# Density and mean nearest-neighbour distance of crystals that contain selenium

Below are the density and mean nearest-neighbour distance of 9 crystals that contain selenium. They come from SevenNet-l3i5 calculations in SevenNet.

| crystal | density (g/cm³) | mean nearest-neighbour distance (Å) |
|---|---|---|
| Cu3Se2S (P3m1) | 5.55 | 2.333 |
| Ge4Se7S (C2) | 4.17 | 2.367 |
| Mg3Zn3Se2S4 (Cm) | 3.88 | 2.407 |
| ZnCu2GeTe2Se2 (P1) | 5.61 | 2.475 |
| Ga5CuSe8 (F-43m) | 5.53 | 2.496 |
| Na2LiGa3Se3S3 (P31m) | 4.08 | 2.609 |
| Sr2TiNbSe6 (P4/mmm) | 4.96 | 2.706 |
| HfSe2 (fluorite) | 7.84 | 2.850 |
| SrSe (rock salt) | 4.42 | 3.150 |

The density ranges from 3.88 g/cm³ for Mg3Zn3Se2S4 to 7.84 g/cm³ for HfSe2. Here, knowing the mean nearest-neighbour distance says little about the density. The mean density is 4.42 g/cm³ among the 4 crystals that contain sulfur and 5.67 g/cm³ among the remaining ones.